Lattice parameter a and band gap of crystals of space group Cccm

Below are the lattice parameter a and band gap of 8 crystals of space group Cccm. All values were calculated with PBEsol using Quantum ESPRESSO.

| crystal | a (Å) | band gap (eV) |
|---|---|---|
| SrGa2Se4 | 6.2363 | 1.7 |
| SrAl2Se4 | 6.1892 | 3.0 |
| BeS2 | 5.3712 | 1.0 |
| Al4CuAu | 5.0352 | 0.0 |
| SrIn2Se4 | 6.7266 | 1.6 |
| CuS | 4.8312 | 0.0 |
| HfCoNiSi2 | 5.2006 | 0.0 |
| YSc2InN4 | 6.5154 | 0.7 |

Here is the band gap along one group: SrAl2Se4 3.0 eV, SrGa2Se4 1.7 eV, SrIn2Se4 1.6 eV. It decreases at every step. As a rough rule here, the larger the band gap, the larger the lattice parameter a.

The trend does not hold for SrAl2Se4 compared with SrIn2Se4. With 3.0 eV against 1.6 eV, SrAl2Se4 has the larger band gap, but its lattice parameter a of 6.1892 Å is smaller than that of SrIn2Se4, which is 6.7266 Å. For the 3 crystals that contain selenium, the band gap comes to 2.1 eV on average, against 0.3 eV for the remaining ones.

Keep in mind that PBEsol usually gives band gaps below the measured values.